Table of maximum atomic spin moment and maximum gap near the Fermi level for point defects in crystals that contain oxygen

The table holds calculated maximum atomic spin moment and maximum gap near the Fermi level. It covers 14 point defects in crystals that contain oxygen. The method is DD-r2SCANH, and the program is the unnamed code. The input structures had been relaxed with HSE06.

| crystal | crystal structure | defect | max. spin moment of an atom (μB) | max. gap near the Fermi level (eV) |
|---|---|---|---|---|
| LiO | P6_3/mmc | Co-doped, cell of 72 atoms | 1.9 | 4.5 |
| Al2O3 | Pbcn | Sn-doped, cell of 40 atoms | 0.2 | 4.5 |
| Ga2O3 | C2/m | Ni-doped, cell of 30 atoms | 2.2 | 4.4 |
| LaVO4 | P2_1/c | Sn-doped, cell of 24 atoms | 0.8 | 3.8 |
| ZnGa2O4 | spinel | Se-doped, cell of 28 atoms | 0.4 | 3.3 |
| Ca2Ga2O5 | Ima2 | P-doped, cell of 36 atoms | 0.4 | 3.2 |
| SrTiO3 | I4/mcm | Ir-doped, cell of 40 atoms | 2.2 | 2.9 |
| LuVO4 | I4_1/amd | 4.17% P | 0.4 | 2.5 |
| MoBi6O12 | R-3 | Ge-doped, cell of 57 atoms | 0.5 | 2.2 |
| AlAgO2 | Pna2_1 | P-doped, cell of 32 atoms | 0.3 | 1.9 |
| BaTiO3 | Amm2 | As-doped, cell of 40 atoms | 0.4 | 1.7 |
| In2O3 | R-3c | P-doped, cell of 30 atoms | 0.5 | 1.5 |
| HfNb3O6 | R-3 | Br-doped, cell of 40 atoms | 0.4 | 1.4 |
| Cd5S4O | I-4m2 | P-doped, cell of 30 atoms | 0.5 | 1.3 |

The mean maximum gap near the Fermi level is 3.6 eV for the 3 crystals that contain gallium. For the remaining crystals it is 2.6 eV. No clear trend links maximum gap near the Fermi level and maximum atomic spin moment in these data.